### Calculated ionisation energy, minimum direct gap and electron affinity of films that contain sulfur

Here we collect 16 films that contain sulfur together with their ionisation energy, minimum direct gap and electron affinity. Every value was calculated with optB88-vdW, using CP2K. Before these calculations, the structures were relaxed with a different method, PBEsol.

| crystal | crystal structure | film | ionisation energy (eV) | minimum direct gap (eV) | electron affinity (eV) |
|---|---|---|---|---|---|
| MgZnS2(11-20) | R3m | 3.9 Å | 6.705 | 3.12 | 3.587 |
| LiGaS2(010) | Pna2_1 | 15.8 Å | 6.591 | 2.82 | 3.771 |
| ZrSnS4(110) | Imma | 10.3 Å | 6.403 | 1.09 | 5.312 |
| GaInS3(11-20) | R3c | 6.4 Å | 6.383 | 1.05 | 5.329 |
| Zn5SeS4(11-20) | R3m | 3.8 Å | 6.260 | 2.81 | 3.445 |
| KCSN(010) | – | 13 Å, S at the surface | 6.129 | 4.18 | 2.025 |
| K4SeC4S3N4(010) | – | 13 Å, Se at the surface | 6.029 | 3.98 | 2.053 |
| ZnCd4Se3S2(100) | Imm2 | 8.3 Å | 5.922 | 1.65 | 4.274 |
| K4C4S3N4O(010) | – | 13 Å, O at the surface | 5.861 | 4.19 | 1.676 |
| K4TeC4S3N4(010) | – | 13 Å, Te at the surface | 5.643 | 3.58 | 2.088 |
| PdSeS(010) | Pca2_1 | 5.7 Å | 5.417 | 1.01 | 4.562 |
| Zn5TeSe2S2(100) | Imm2 | 8.0 Å | 5.401 | 1.47 | 3.930 |
| SrSnS2(110) | – | 8 Å, Sn at the surface | 5.400 | 1.12 | 4.354 |
| SrCaS2(110) | – | 8 Å, Ca at the surface | 4.888 | 2.28 | 2.604 |
| SrS(110) | – | 8 Å, Sr at the surface | 4.398 | 2.14 | 2.255 |
| BaSrS2(110) | – | 8 Å, Ba at the surface | 3.777 | 1.94 | 1.864 |

The minimum direct gap ranges from 1.01 eV for PdSeS(010) up to 4.19 eV for K4C4S3N4O(010). In most of the table, the electron affinity falls as the minimum direct gap rises, so that a larger minimum direct gap tends to come with a smaller electron affinity.

One exception: MgZnS2(11-20) has a larger minimum direct gap than BaSrS2(110) (3.12 eV against 1.94 eV), while its electron affinity is larger (3.587 eV against 1.864 eV). The same kind of exception appears with LiGaS2(010) and SrS(110). Here LiGaS2(010) is the one with the larger minimum direct gap, 2.82 eV as opposed to 2.14 eV, yet the electron affinity of LiGaS2(010), 3.771 eV, is larger than the 2.255 eV found for SrS(110). Splitting the table in two, we find a mean minimum direct gap of 3.98 eV for the 4 crystals that contain carbon and of 1.88 eV for the rest.